Here you will find 12 crystals that contain iron together with their maximum atomic spin moment and density of states near the Fermi level. Every value comes from a PBE calculation run in VASP. Structure relaxation was done in an earlier step, using PBEsol.

```json
[
  {"crystal": "Fe2Mo2N", "structure": "P4/mmm", "max. spin moment of an atom (μB)": 0.58, "DOS within 0.2 eV of the Fermi level (states/eV per atom)": 0.916},
  {"crystal": "Fe3Si", "structure": "Pm-3n", "max. spin moment of an atom (μB)": 2.09, "DOS within 0.2 eV of the Fermi level (states/eV per atom)": 0.793},
  {"crystal": "Fe2CoPt2Ru3", "structure": "Pmm2", "max. spin moment of an atom (μB)": 2.69, "DOS within 0.2 eV of the Fermi level (states/eV per atom)": 1.166},
  {"crystal": "BiFeO3", "structure": "R3c", "max. spin moment of an atom (μB)": 2.82, "DOS within 0.2 eV of the Fermi level (states/eV per atom)": 0.598},
  {"crystal": "FeNi", "structure": "C2/m", "max. spin moment of an atom (μB)": 2.52, "DOS within 0.2 eV of the Fermi level (states/eV per atom)": 0.904},
  {"crystal": "TaFePb2O6", "structure": "P4/mmm", "max. spin moment of an atom (μB)": 3.31, "DOS within 0.2 eV of the Fermi level (states/eV per atom)": 0.306},
  {"crystal": "Ga2FeTe4", "structure": "P-42m", "max. spin moment of an atom (μB)": 3.03, "DOS within 0.2 eV of the Fermi level (states/eV per atom)": 0.386},
  {"crystal": "MnFeCo3Pd3", "structure": "R-3m", "max. spin moment of an atom (μB)": 3.38, "DOS within 0.2 eV of the Fermi level (states/eV per atom)": 0.967},
  {"crystal": "TlFeNiS2", "structure": "I-4m2", "max. spin moment of an atom (μB)": 1.63, "DOS within 0.2 eV of the Fermi level (states/eV per atom)": 0.577},
  {"crystal": "FeNi", "structure": "P4/mmm", "max. spin moment of an atom (μB)": 2.54, "DOS within 0.2 eV of the Fermi level (states/eV per atom)": 0.614},
  {"crystal": "FePd2Pt", "structure": "F-43m", "max. spin moment of an atom (μB)": 3.22, "DOS within 0.2 eV of the Fermi level (states/eV per atom)": 0.785},
  {"crystal": "Fe2CoNi4Pd", "structure": "Pmmm", "max. spin moment of an atom (μB)": 2.85, "DOS within 0.2 eV of the Fermi level (states/eV per atom)": 0.679}
]
```

If you sort by density of states near the Fermi level, Fe2CoPt2Ru3 comes out on top with 1.166 states/eV per atom, while TaFePb2O6 sits at the bottom with 0.306 states/eV per atom. We see no clear connection between maximum atomic spin moment and density of states near the Fermi level across these crystals. If you split the table, the 3 crystals that contain cobalt come to a mean density of states near the Fermi level of 0.937 states/eV per atom, compared with 0.653 states/eV per atom for the rest.